# Change in volume per atom, substitution energy, gap between filled and empty levels and distance to the site's neighbours of magnesium-doped crystals that contain tellurium

For 8 magnesium-doped crystals that contain tellurium, the change in volume per atom, substitution energy, gap between filled and empty levels and distance to the site's neighbours were calculated with the unnamed code at the r2SCAN level and are given in the table.

| crystal | crystal structure | defect | change in volume (%) | substitution energy (eV) | gap between filled and empty levels (eV) | mean distance to neighbours (Å) |
|---|---|---|---|---|---|---|
| GeTe | R3m | Mg-doped, cell of 32 atoms | −0.49 | −1.65 | 0.69 | 3.0247 |
| CdHg2Te3 | C2 | Mg-doped, cell of 24 atoms | −2.06 | −1.39 | 1.00 | 2.7900 |
| Cd2TeSe | P3m1 | Mg-doped, cell of 32 atoms | −0.36 | −1.12 | 0.75 | 2.7150 |
| Ga2Ag2TeSe3 | Fmm2 | Mg-doped, cell of 32 atoms | 0.55 | −0.96 | 0.00 | 2.6146 |
| ZnTe | wurtzite | Mg-doped, cell of 36 atoms | 1.00 | −0.88 | 1.84 | 2.7603 |
| PbTe | rock salt | Mg-doped, cell of 32 atoms | −1.35 | −0.67 | 1.08 | 3.1054 |
| GaCuTe2 | I-42d | Mg-doped, +2% biaxial strain in the (001) plane, cell of 32 atoms | 2.05 | −0.42 | 0.00 | 2.7712 |
| NbAu3Te4 | P-43m | Mg-doped, cell of 32 atoms | 1.42 | −0.32 | 0.00 | 2.7515 |

The substitution energy ranges from −1.65 eV for Mg-doped GeTe to −0.32 eV for Mg-doped NbAu3Te4. Crystals with a higher substitution energy mostly also have a larger change in volume per atom. The trend is broken by Mg-doped PbTe and Mg-doped Cd2TeSe. With −0.67 eV, Mg-doped PbTe has a higher substitution energy than Mg-doped Cd2TeSe with −1.12 eV, but the change in volume per atom of Mg-doped PbTe (−1.35 %) is smaller than that of Mg-doped Cd2TeSe (−0.36 %).